### Table of mean nearest-neighbour distance and surface energy for films that contain nickel

Below are 14 films that contain nickel with their mean nearest-neighbour distance and surface energy. Every value comes from a PBE calculation in GPAW.

```
crystal        crystal structure    film  mean nearest-neighbour distance (Å)  surface energy (J/m²)
Ni2Cu5(100)                 C2/m  11.9 Å                                2.483                   1.86
NiRuGe2(010)              Pmn2_1   5.7 Å                                2.429                   2.15
Ti2Ni(111)          antifluorite  16.9 Å                                2.521                   1.41
Ni2B(101)                 I4/mcm   8.1 Å                                2.049                   2.25
NiSi(100)                   Pnma   7.8 Å                                2.286                   2.08
NiPtSi(110)         half-Heusler   5.9 Å                                2.361                   1.40
NiCuRu(110)                 I4mm   5.5 Å                                2.500                   2.22
CoNiSiGe(100)               P2_1   9.1 Å                                2.342                   0.85
NiCu2(111)              fluorite   9.5 Å                                2.350                   1.04
Ni3Sn4(001)                 C2/m  10.2 Å                                2.567                   0.86
NiPtGe(100)                I-4m2   5.8 Å                                2.407                   1.23
CoNiCuMo(100)              I-4m2   5.4 Å                                2.476                   2.45
ZnAl2Ni(100)              P2_1/m  12.4 Å                                2.489                   1.11
NiCu5(110)                  C2/m   9.8 Å                                2.496                   1.65
```

Knowing the mean nearest-neighbour distance of a crystal here says little about its surface energy.